Calculated with SevenNet-l3i5 in SevenNet: bulk modulus, mean nearest-neighbour distance and Young's modulus for 13 crystals that contain aluminium. Mean atomic mass is not a calculated result. It follows from the formula.

| crystal | structure | bulk modulus (GPa) | mean atomic mass (u) | mean nearest-neighbour distance (Å) | Young's modulus (GPa) |
|---|---|---|---|---|---|
| Mg2Al3GaO8 | R-3m | 177.0 | 23 | 1.95 | 226.8 |
| Sc2AlInN4 | P2/m | 185.0 | 36 | 2.19 | 216.7 |
| TaAlFe2 | Heusler | 259.0 | 80 | 2.56 | 201.2 |
| Cr2Al2C3 | C2/m | 142.9 | 28 | 1.98 | 165.4 |
| Al2Co3Ni3 | P-6m2 | 183.4 | 51 | 2.50 | 145.5 |
| Al3NiRh | P3m1 | 151.1 | 49 | 2.50 | 139.7 |
| Al2Cu2Pt | R3m | 149.4 | 75 | 2.56 | 131.1 |
| AlIr | CsCl type | 237.0 | 110 | 2.61 | 119.0 |
| Al4CoNi2Pt | P4mm | 171.6 | 60 | 2.50 | 118.5 |
| VAlCd4O8 | P2/m | 132.2 | 47 | 2.02 | 111.6 |
| AlInAg2O4 | P-1 | 126.7 | 53 | 2.03 | 107.6 |
| Al5Co2Cu3 | P4/mmm | 138.5 | 44 | 2.54 | 100.4 |
| CsAlSiO4 | Pnc2 | 56.0 | 36 | 1.84 | 76.1 |

Mean nearest-neighbour distance spans from 1.84 Å for CsAlSiO4 to 2.61 Å for AlIr. A higher mean atomic mass generally goes with a larger mean nearest-neighbour distance here, though not in every case. AlInAg2O4 and Al5Co2Cu3 go against this: AlInAg2O4 has the higher mean atomic mass (53 u against 44 u) but the smaller mean nearest-neighbour distance (2.03 Å against 2.54 Å).